Computed density of states near the Fermi level and distance to the site's neighbours of selected point defects in crystals that contain indium

Listed are 8 point defects in crystals that contain indium together with their density of states near the Fermi level and distance to the site's neighbours. The values were calculated in CP2K 2026.2 with PBE.

| crystal | crystal structure | defect | DOS within 0.4 eV of the Fermi level (states/eV per atom) | mean distance to neighbours (Å) |
|---|---|---|---|---|
| In2SbP | R3m | 14.3% Si | 0.15 | 2.632 |
| AlInSbP | R3m | 25% Ge | 0.15 | 2.587 |
| In2AsN | P3m1 | 12.5% Si | 0.15 | 2.560 |
| AgInTe2 | R3m | Mg-doped, cell of 28 atoms | 0.22 | 2.853 |
| Al3InC3 | P-6m2 | Tl-doped, cell of 28 atoms | 0.26 | 2.190 |
| In4CuAg | I422 | 25% Mg | 0.40 | 2.961 |
| GaInTe2 | P4/mmm | 12.5% Pb | 0.43 | 3.148 |
| Ti2InC | P6_3/mmc | 25% Ag | 0.51 | 3.055 |

In general, a higher density of states near the Fermi level goes together with a larger distance to the site's neighbours in this set, although the relation is not strict. Tl-doped Al3InC3 and In2SbP with 14.3% Si illustrate that the relation is not strict: Tl-doped Al3InC3 has the higher density of states near the Fermi level of the two (0.26 states/eV per atom against 0.15 states/eV per atom), yet the smaller distance to the site's neighbours (2.190 Å against 2.632 Å).